# Calculated work function and density of states near the Fermi level for films that contain lutetium

Below are the calculated work function and density of states near the Fermi level of 8 films that contain lutetium. The calculations used PBE as implemented in CP2K. All crystals were first relaxed with PBEsol, and the calculations were then performed on the relaxed structures.

```
crystal          crystal structure                     film  work function (eV)  DOS within 0.2 eV of the Fermi level (states/eV per atom)
LuScS2(001)                      –  11 Å, Sc at the surface                2.82                                                       0.61
Lu2Al2SiGe(100)               Imm2                    7.9 Å                3.53                                                       0.43
LuScPt3Si2(010)                  –   9 Å, Lu at the surface                3.36                                                       0.47
LuNi4As2(001)             P4_2/mnm                    9.3 Å                4.19                                                       0.79
La2Lu3(0001)                     –  13 Å, La at the surface                3.26                                                       1.78
LuS(001)                 rock salt                   13.3 Å                2.32                                                       0.37
LuSe(110)                rock salt                    3.9 Å                2.96                                                       0.98
LuOs2Si2(100)               I4/mmm                    8.2 Å                4.48                                                       0.85
```

In work function, the table spans from LuS(001), at 2.32 eV, up to LuOs2Si2(100), at 4.48 eV. The work function and the density of states near the Fermi level vary largely independently of one another across the table. The 3 crystals that contain silicon have a mean work function of 3.79 eV, compared with 3.11 eV for the others.